Comparing shear modulus and lattice parameter b across crystals of space group Pmc2_1 that contain nitrogen

Here, 9 crystals of space group Pmc2_1 that contain nitrogen are listed with their shear modulus and lattice parameter b. Each value was computed with PBEsol in VASP 6.6.1.

```
crystal  shear modulus (GPa)  b (Å)
B2PN                  217.36  5.021
InAlN2                 79.70  5.760
GaInN2                 74.90  5.844
AlBAsN                 67.57  5.889
AlGaPN                 65.89  6.038
Al2PN                  63.81  6.039
ScInN2                 43.74  6.100
GaInAsN                41.36  6.589
AlTlPN                 40.82  6.418
```

Most crystals with a larger lattice parameter b show a lower shear modulus. This does not have to hold for every pair. Comparing GaInAsN and AlTlPN shows an exception. The lattice parameter b is larger for GaInAsN (6.589 Å) than for AlTlPN (6.418 Å). The shear modulus, however, is higher for GaInAsN (41.36 GPa) than for AlTlPN (40.82 GPa). Among these crystals, the shear modulus is highest for B2PN, with 217.36 GPa. It is lowest for AlTlPN, with 40.82 GPa.